**Crystals that contain aluminium: minimum direct gaps**

The minimum direct gaps given here for 13 crystals that contain aluminium are computed values. They come from evGW0@PBEsol calculations carried out with VASP 6.6.1. Structural relaxation was done separately, using r2SCAN. The mean atomic mass in the table comes from the formula alone. No calculation was needed for it.

```
crystal    structure  minimum direct gap (eV)  mean atomic mass (u)
AlSe            Pnnm                      2.6                 52.98
AlGa2As2P       Imm2                      2.3                 57.87
AlGaIn2N4        R3m                      1.3                 47.80
AlGa3As3P       Pmm2                      1.9                 61.49
GaAl3N4         P3m1                      5.1                 25.84
Sc2AlInN4         Cm                      2.9                 35.97
Al3InN4         P3m1                      2.8                 31.47
GaAl3As4       P-43m                      1.9                 56.29
Be2AlCuS4      I-42m                      3.6                 29.60
ScAl3N4         P3m1                      4.7                 22.74
GaAl3N4        P-43m                      5.0                 25.84
AlGaIn2P4        R3m                      1.8                 56.28
Al3GaSb4       P-43m                      1.3                 79.71
```

In this table, the mean atomic mass mostly falls as the minimum direct gap rises. A few crystals may depart from this. An example against the trend is AlGa2As2P. Its minimum direct gap of 2.3 eV exceeds the 1.3 eV of AlGaIn2N4. Its mean atomic mass of 57.87 u is nonetheless higher than that of AlGaIn2N4, which is 47.80 u.